The table lists the band gap and ionisation energy of 7 films with (110) faces, calculated with PBE0@PBE in GPAW. All calculations use crystal structures relaxed previously with PBEsol.

```
crystal       crystal structure             film  band gap (eV)  ionisation energy (eV)
Rb4HCl3(110)             P4/mmm            9.7 Å            4.5                    4.96
AlN(110)              rock salt            5.7 Å            2.8                    5.92
Pb2SeS(110)                P2/m           11.0 Å            1.9                    5.51
Pb3SeS2(110)             I4/mmm            6.0 Å            2.6                    5.03
GaN(110)            zinc blende            9.5 Å            3.5                    7.05
SiGe(110)           zinc blende  3.9 Å, H-capped            3.5                    5.72
CdS(110)            zinc blende           10.4 Å            3.2                    6.98
```

No clear connection between the band gap and the ionisation energy appears in these data.